Calculated Debye temperatures for crystals of space group R3

For 14 crystals of space group R3 I calculated the Debye temperatures with CHGNet 0.3.0, using the chgnet package. The results are in the table below. I took the mean atomic mass straight from the formula, not from the calculations.

```
crystal    mean atomic mass (u)  elastic Debye temperature (K)
MgTi2NiO6                 27.47                         554.98
InNi2PO6                  35.92                         458.43
Ti2CoNiO6                 30.94                         456.14
HfTiNi2O6                 43.97                         425.03
TiAl2BiO6                 40.68                         402.46
AlFe2BiO6                 44.36                         387.98
Li2TiMoO6                 25.37                         376.13
ScFe2BiO6                 46.16                         365.46
BaZrFe2O6                 43.62                         352.92
InFe2BiO6                 53.15                         350.97
Sc2TiBiO6                 44.28                         350.89
Fe3TeO6                   39.11                         320.71
AgSn2SbO6                 56.30                         271.52
La2TiBiO6                 63.07                         205.26
```

Sorting by mean atomic mass puts the crystals roughly, but not exactly, in order of falling Debye temperature. One exception is AlFe2BiO6: its mean atomic mass is higher than that of Fe3TeO6 (44.36 u against 39.11 u), yet its Debye temperature is higher (387.98 K against 320.71 K).